Computed values of lattice parameter c, minimum optical phonon frequency and density for crystals of the WC type

This table holds calculated lattice parameter c, minimum optical phonon frequency and density for 13 crystals of the WC type. I ran the calculations in UPET at the PET-MAD-S 1.6 level. The mean atomic mass in the table is not a calculated result. It follows from the formula.

<table>
<tr><th>crystal</th><th>c (Å)</th><th>min. optical phonon at Γ (cm⁻¹)</th><th>density (g/cm³)</th><th>mean atomic mass (u)</th></tr>
<tr><td>ZnPb</td><td>4.276</td><td>72.3</td><td>9.3</td><td>136.3</td></tr>
<tr><td>TaAs</td><td>3.484</td><td>236.6</td><td>12.2</td><td>127.9</td></tr>
<tr><td>CuIr</td><td>4.259</td><td>111.5</td><td>16.1</td><td>127.9</td></tr>
<tr><td>SrLa</td><td>6.517</td><td>44.5</td><td>4.4</td><td>113.3</td></tr>
<tr><td>LiPb</td><td>4.612</td><td>167.1</td><td>7.6</td><td>107.1</td></tr>
<tr><td>TaP</td><td>3.318</td><td>345.3</td><td>11.2</td><td>106.0</td></tr>
<tr><td>LuMg</td><td>5.467</td><td>106.7</td><td>6.3</td><td>99.6</td></tr>
<tr><td>WN</td><td>2.884</td><td>397.5</td><td>16.2</td><td>98.9</td></tr>
<tr><td>TaN</td><td>2.870</td><td>497.0</td><td>15.1</td><td>97.5</td></tr>
<tr><td>ZrGa</td><td>4.609</td><td>120.5</td><td>6.8</td><td>80.5</td></tr>
<tr><td>AlIn</td><td>5.084</td><td>58.9</td><td>5.6</td><td>70.9</td></tr>
<tr><td>NbP</td><td>3.353</td><td>346.0</td><td>6.4</td><td>61.9</td></tr>
<tr><td>ZnAl</td><td>4.633</td><td>90.0</td><td>4.9</td><td>46.2</td></tr>
</table>

Crystals with a higher minimum optical phonon frequency mostly have a smaller lattice parameter c. The tendency does not hold for LiPb and ZnPb. The minimum optical phonon frequency of LiPb is higher (167.1 cm⁻¹ against 72.3 cm⁻¹), but its lattice parameter c (4.612 Å) is larger than that of ZnPb (4.276 Å). The minimum optical phonon frequency ranges from 44.5 cm⁻¹ for SrLa to 497.0 cm⁻¹ for TaN.